The following 8 point defects in crystals that contain iron are shown with change in volume per atom, density of states near the Fermi level, distance to the site's neighbours and maximum atomic spin moment. The calculations used PBE and were run in VASP.

```
crystal   crystal structure                      defect  change in volume (%)  DOS within 0.4 eV of the Fermi level (states/eV per atom)  mean distance to neighbours (Å)  max. spin moment of an atom (μB)
Fe                      bcc                    3.12% Ni                 0.607                                                       0.95                           2.4664                              2.35
Fe5Ni4Pt               P2/m                    12.5% Cu                 0.486                                                       0.78                           2.5812                              2.71
Fe4Co3Ni             P4/mmm                    8.33% Cu                 0.369                                                       0.93                           2.4900                              2.78
SrFeCO2              P4/mmm  Ni-doped, cell of 30 atoms                 0.287                                                       0.40                           1.9709                              2.01
FePd3            Cu3Au type  Zn-doped, cell of 32 atoms                 0.166                                                       0.98                           2.7713                              3.26
Fe2P                  P-62m  Cl-doped, cell of 27 atoms                 0.112                                                       0.85                           2.3332                              2.24
FeCoB                  Fmmm                     12.5% C                -0.085                                                       0.87                           2.1412                              1.99
Fe4PdPt3               Cmmm                    8.33% Ni                -1.049                                                       0.77                           2.6510                              2.94
```

Zn-doped FePd3 has the largest distance to the site's neighbours in the table, 2.7713 Å. Ni-doped SrFeCO2 has the smallest distance to the site's neighbours, 1.9709 Å. Most pairs of crystals follow one pattern. The one with the larger maximum atomic spin moment also has the larger distance to the site's neighbours. An exception is Fe4Co3Ni with 8.33% Cu. It has a larger maximum atomic spin moment than Fe5Ni4Pt with 12.5% Cu (2.78 μB and 2.71 μB), yet a smaller distance to the site's neighbours (2.4900 Å and 2.5812 Å).